## Computed maximum zone-centre phonon frequency without LO shift and formation energy for crystals of space group P-42m

For 8 crystals of space group P-42m, the table gives the maximum zone-centre phonon frequency without LO shift and formation energy as obtained from PET-OMat-S calculations carried out with UPET.

```
crystal    max. phonon at Γ, no LO shift (cm⁻¹)  formation energy (eV/atom)
Zr4H5                                      1264                     −0.4889
Mg3Cd3P4                                    323                     −0.1812
Mg3Cd3As4                                   279                     −0.1761
Mg3Cd3Sb4                                   230                     −0.0546
Zn3Cd3As4                                   171                      0.0484
Si6GeSn                                     461                      0.0817
MgZn5Bi4                                    193                      0.2007
GeSnPb14                                    153                      0.2740
```

The highest formation energy in the table belongs to GeSnPb14 (0.2740 eV/atom), the lowest to Zr4H5 (−0.4889 eV/atom). On the whole, the formation energy is lower where the maximum zone-centre phonon frequency without LO shift is higher. Si6GeSn and Mg3Cd3As4 go against this trend. Si6GeSn has the higher maximum zone-centre phonon frequency without LO shift of the two (461 cm⁻¹ against 279 cm⁻¹), yet its formation energy, 0.0817 eV/atom, is higher than that of Mg3Cd3As4, −0.1761 eV/atom. The series Mg3Cd3P4 −0.1812 eV/atom, Mg3Cd3As4 −0.1761 eV/atom, Mg3Cd3Sb4 −0.0546 eV/atom replaces a single element by the next one down its group, and each step raises the formation energy.